We calculate mean nearest-neighbour distances for 15 crystals that contain bismuth with PBEsol, running Quantum ESPRESSO, and list the results below. The mean atomic mass is not a calculated result. It follows directly from the formula.

```
crystal,mean atomic mass (u),mean nearest-neighbour distance (Å)
Au2Bi (cubic Laves),200.97,2.97
BiSb (rock salt),165.37,3.15
La2Bi (I4/mmm),162.27,3.32
InBi (zinc blende),161.90,2.91
Cd2BiCl (R3m),117.31,2.79
Pt2BiP3 (P2_1),115.34,2.36
BiSeCl (Pnma),107.80,2.85
In3BiP2 (I-4m2),102.56,2.63
Bi2O3 (P31c),93.19,2.16
BiO2 (fluorite),80.33,2.36
GaPb2BiO6 (P4/mmm),78.91,2.14
BaBiO3 (Fm-3m),78.86,2.33
ScTiBi2O6 (R3),60.68,2.07
Y3BiCl12 (Im-3m),56.32,2.61
LiNbAlBiO6 (Pm),43.18,1.93
```

La2Bi has the largest mean nearest-neighbour distance in the table, at 3.32 Å, and LiNbAlBiO6 the smallest, at 1.93 Å. The mean nearest-neighbour distance and the mean atomic mass tend to rise together here: a larger mean nearest-neighbour distance usually comes with a higher mean atomic mass. Not every pair follows the pattern. For Y3BiCl12 and Bi2O3, the mean nearest-neighbour distances are 2.61 Å and 2.16 Å, so Y3BiCl12 has the larger mean nearest-neighbour distance, yet the mean atomic masses are 56.32 u and 93.19 u, and the mean atomic mass of Y3BiCl12 is the lower one.